# Work function and density of states near the Fermi level of films that contain boron

For 10 films that contain boron I calculated the work function and density of states near the Fermi level with PBE, running the calculations in Quantum ESPRESSO. The table lists the results.

| crystal | crystal structure | film | work function (eV) | DOS within 0.2 eV of the Fermi level (states/eV per atom) |
|---|---|---|---|---|
| MoB4(110) | Immm | 5.1 Å | 4.908 | 0.4 |
| V2B3(001) | Cmcm | 10.4 Å | 4.737 | 0.5 |
| V2BC(110) | – | 8 Å, V at the surface | 4.556 | 0.4 |
| YFe2B2(100) | I4/mmm | 7.2 Å | 4.332 | 0.6 |
| In2B5N7(110) | – | 9 Å, In at the surface | 4.087 | 0.2 |
| NbVBC(110) | – | 8 Å, Nb at the surface | 4.065 | 0.4 |
| GaBP2(0001) | – | 13 Å, B at the surface | 3.903 | 0.4 |
| Zr2Ta5B7(110) | – | 11 Å, Zr at the surface | 3.430 | 0.4 |
| Ga2B5N7(110) | – | 9 Å, Ga at the surface | 3.096 | 0.2 |
| LaNiBN(100) | P4/nmm | 7.5 Å | 2.969 | 0.5 |

The work function and the density of states near the Fermi level appear unrelated in this set of crystals. For the 3 crystals that contain nitrogen, the work function averages 3.384 eV, against 4.276 eV for the remaining ones. Although In2B5N7(110) (4.087 eV) and NbVBC(110) (4.065 eV) are close in work function, their density of states near the Fermi level differs clearly, with 0.2 states/eV per atom for In2B5N7(110) against 0.4 states/eV per atom for NbVBC(110). I find the largest work function for MoB4(110) (4.908 eV) and the smallest work function for LaNiBN(100) (2.969 eV).